## Results for crystals that contain cobalt: volume per atom and density

For 13 crystals that contain cobalt, I calculated the volume per atom and density with MACE-MPA-0 as implemented in MACE. The results are collected in the following table. The column with the mean atomic mass is determined by the formula of each crystal rather than by the calculations.

<table>
<tr><th>crystal</th><th>structure</th><th>volume per atom (Å³)</th><th>density (g/cm³)</th><th>mean atomic mass (u)</th></tr>
<tr><td>Co6Ni2Si3Ge</td><td>Pm</td><td>10.907</td><td>8.0</td><td>52</td></tr>
<tr><td>Co2NiGe</td><td>Heusler</td><td>11.303</td><td>9.2</td><td>62</td></tr>
<tr><td>CoCuIr4O8</td><td>F-43m</td><td>11.728</td><td>10.3</td><td>73</td></tr>
<tr><td>FeCo6Pt</td><td>P4/mmm</td><td>11.771</td><td>10.7</td><td>76</td></tr>
<tr><td>Al4CoNi3</td><td>Pm</td><td>12.170</td><td>5.8</td><td>43</td></tr>
<tr><td>Fe3Co4Pt</td><td>Cmmm</td><td>12.209</td><td>10.2</td><td>75</td></tr>
<tr><td>Ti4Co7Si3Ge3</td><td>R3m</td><td>12.698</td><td>7.0</td><td>53</td></tr>
<tr><td>CoNiPt</td><td>Imm2</td><td>12.733</td><td>13.6</td><td>104</td></tr>
<tr><td>CoRh</td><td>R-3m</td><td>12.960</td><td>10.4</td><td>81</td></tr>
<tr><td>Co3NiSi8</td><td>Pmmm</td><td>13.047</td><td>4.9</td><td>38</td></tr>
<tr><td>CoPd4PtSi3</td><td>Pm</td><td>14.066</td><td>10.0</td><td>85</td></tr>
<tr><td>CoSi</td><td>P6_3/mmc</td><td>14.932</td><td>4.8</td><td>44</td></tr>
<tr><td>CoNi3Cu2Sn6</td><td>P-3m1</td><td>18.017</td><td>8.3</td><td>90</td></tr>
</table>

The density ranges from 4.8 g/cm³ for CoSi to 13.6 g/cm³ for CoNiPt. Crystals with a higher mean atomic mass tend to have a higher density as well, although the trend is not without exceptions.

The tendency does not hold for CoNi3Cu2Sn6 and CoCuIr4O8. The mean atomic mass of CoNi3Cu2Sn6 is higher (90 u, against 73 u for CoCuIr4O8). Its density is lower (8.3 g/cm³, against 10.3 g/cm³). Even with heavier atoms, CoNi3Cu2Sn6 is less dense than CoCuIr4O8. The reason is the volume per atom, which is 18.017 Å³ for CoNi3Cu2Sn6 and 11.728 Å³ for CoCuIr4O8. The mean density is 11.1 g/cm³ among the 4 crystals that contain platinum and 7.6 g/cm³ among the others.